The table lists the electron affinity and ionisation energy of 7 films that contain potassium, which we calculate with LDA in SIESTA 5.4.2. Before these calculations, PBEsol relaxes all crystal structures.

| crystal | crystal structure | film | electron affinity (eV) | ionisation energy (eV) |
|---|---|---|---|---|
| CsKSiF6(110) | F-43m | 6.1 Å | 0.826 | 7.94 |
| K4NaCl5(010) | Immm | 12.3 Å | 1.260 | 6.24 |
| KF(001) | rock salt | 15.9 Å | 0.369 | 6.17 |
| K3Na2Cl5(100) | Immm | 8.3 Å | 1.426 | 5.72 |
| K2PtH4(100) | I4/mmm | 5.7 Å | 1.873 | 4.82 |
| KFeCl3(001) | Pnma | 7.1 Å | 4.081 | 4.13 |
| KCrS2(11-20) | R-3m | 7.2 Å | 3.139 | 3.15 |

The electron affinity is largest for KFeCl3(001), at 4.081 eV, and smallest for KF(001), at 0.369 eV. In most cases, a higher ionisation energy goes with a smaller electron affinity. CsKSiF6(110) and KF(001) go against this tendency. The ionisation energy of CsKSiF6(110) is higher (7.94 eV against 6.17 eV), yet its electron affinity is larger (0.826 eV against 0.369 eV).